### Computed formation energy, density and volume per atom for crystals of space group P3m1 that contain oxygen

For 13 crystals of space group P3m1 that contain oxygen, the table gives the formation energy, density and volume per atom as calculated with PBEsol in VASP 6.6.1.

| crystal | formation energy (eV/atom) | density (g/cm³) | volume per atom (Å³) |
|---|---|---|---|
| ZnCoTeO | −0.18 | 6.511 | 17.081 |
| CdCu7O8 | −0.51 | 6.130 | 11.601 |
| HfHgCO | −0.59 | 10.117 | 16.704 |
| Nb6WC2O5 | −1.24 | 8.536 | 11.746 |
| SrPbO3 | −1.67 | 7.692 | 14.802 |
| W2SiGeO8 | −1.74 | 3.759 | 21.956 |
| HfTiSO | −1.95 | 8.777 | 12.979 |
| Mg2CdO3 | −2.09 | 4.350 | 13.297 |
| Mg4WSiO8 | −2.41 | 4.683 | 11.071 |
| ZrSi2GeO8 | −2.63 | 2.291 | 21.016 |
| SrTiO3 | −2.87 | 4.941 | 12.333 |
| SrCeO3 | −3.20 | 6.090 | 15.036 |
| LaScO3 | −3.44 | 5.682 | 13.553 |

The volume per atom ranges from 11.071 Å³ for Mg4WSiO8 to 21.956 Å³ for W2SiGeO8. Across the table, the volume per atom does not follow the density in any clear way. The density equals the mean atomic mass divided by the volume per atom. With the mass in u and the volume in Å³, multiplying by 1.6605 gives the density in g/cm³. The 3 crystals that contain silicon have a mean volume per atom of 18.014 Å³, and the others one of 13.913 Å³.